For 14 crystals that contain titanium, the table reports the minimum direct gaps, computed at the LDA level in ABINIT. The crystal structures were relaxed beforehand with PBE. Unlike the other columns, the mean atomic mass is obtained from the formula alone.

| crystal | minimum direct gap (eV) | mean atomic mass (u) |
|---|---|---|
| TiO2 (rutile) | 1.78 | 26.62 |
| SrTiO3 (Amm2) | 2.46 | 36.70 |
| TiO2 (Fd-3m) | 3.19 | 26.62 |
| BaSrTi2O6 (P4/mmm) | 1.94 | 41.67 |
| Sr2ZrTiO6 (Fm-3m) | 2.34 | 41.03 |
| TiGeO4 (Cmmm) | 1.10 | 30.75 |
| ZrTiGe2O6 (Fm-3m) | 1.61 | 38.03 |
| TiO2 (Pnma) | 3.11 | 26.62 |
| TiGeO4 (I4_1md) | 1.21 | 30.75 |
| Sr3HfTi2O9 (P4/mmm) | 2.05 | 45.41 |
| ZrTiPb2O6 (P4mm) | 2.81 | 64.95 |
| TiCO4 (I4_1/amd) | 2.15 | 20.65 |
| TiO2 (P4_2/mnm) | 1.80 | 26.62 |
| ZrTiPb2O6 (Pmm2) | 2.35 | 64.95 |

The values of the minimum direct gap and of the mean atomic mass appear unrelated across these crystals. Of the crystals listed, TiO2 (Fd-3m) has the largest minimum direct gap (3.19 eV) and TiGeO4 (Cmmm) the smallest (1.10 eV).